## Reading a table of work function and density of states near the Fermi level for sheets that contain titanium

Here we look at 9 sheets that contain titanium. For each one, the work function and density of states near the Fermi level were computed with LDA, using GPAW 26.7.0, and the results are collected in the table. The geometry of each crystal comes from an earlier relaxation with r2SCAN+D3(BJ), a separate method.

| crystal | form | work function (eV) | DOS within 0.2 eV of the Fermi level (states/eV per atom) |
|---|---|---|---|
| TiNbSe | 2 layers | 4.58 | 0.6 |
| TiClO | single layer | 5.35 | 0.5 |
| TiSn2Se6 | single layer | 5.85 | 0.2 |
| TiSe2 | 2 layers | 5.62 | 0.3 |
| TiCl3 | 2 layers | 5.32 | 0.8 |
| HfTiSe2S2 | single layer | 5.76 | 0.1 |
| Zr2TiSe6 | 2 layers | 5.64 | 0.1 |
| Ti2PTe2 | parallel, Te over Te | 5.14 | 0.5 |
| TiSnSe3S | 2 layers | 6.02 | 0.2 |

A mean density of states near the Fermi level of 0.2 states/eV per atom for the 6 crystals that contain selenium stands against 0.6 states/eV per atom for all the others. A crystal with a higher density of states near the Fermi level will, more often than not, have a smaller work function. The trend breaks for TiSn2Se6 and Zr2TiSe6: TiSn2Se6 has a higher density of states near the Fermi level (0.2 states/eV per atom, against 0.1 states/eV per atom for Zr2TiSe6), but the work function of TiSn2Se6 is larger, at 5.85 eV against 5.64 eV.